**Crystals of space group P4/mbm that contain boron: mean nearest-neighbour distance, density of states near the Fermi level and lattice parameter c**

Below are r2SCAN results for 8 crystals of space group P4/mbm that contain boron. The calculations were run in the unnamed plane-wave code and give the mean nearest-neighbour distance, density of states near the Fermi level and lattice parameter c of each crystal.

```
crystal,mean nearest-neighbour distance (Å),DOS within 0.2 eV of the Fermi level (states/eV per atom),c (Å)
Ta3B2,2.2403,0.2,3.29
Ta2CrB2,2.1704,0.3,3.22
Nb3B2,2.2288,0.3,3.29
Nb2CrB2,2.1741,0.3,3.24
V3B2,2.0811,0.3,3.01
Mo3B2,2.1919,0.5,3.14
Ti2CrB2,2.1172,0.5,3.13
Hf3B2,2.2792,0.9,3.49
```

In this table, mean nearest-neighbour distance and lattice parameter c mostly rise together. A few crystals may depart from this. Compare Mo3B2 with Ta2CrB2. The mean nearest-neighbour distance is 2.1919 Å for Mo3B2 and 2.1704 Å for Ta2CrB2. The lattice parameter c, however, is 3.14 Å for Mo3B2 and 3.22 Å for Ta2CrB2, so that of Mo3B2 is smaller. The mean nearest-neighbour distance of Hf3B2 is the largest in this set, at 2.2792 Å. At the other end, V3B2 has a mean nearest-neighbour distance of 2.0811 Å.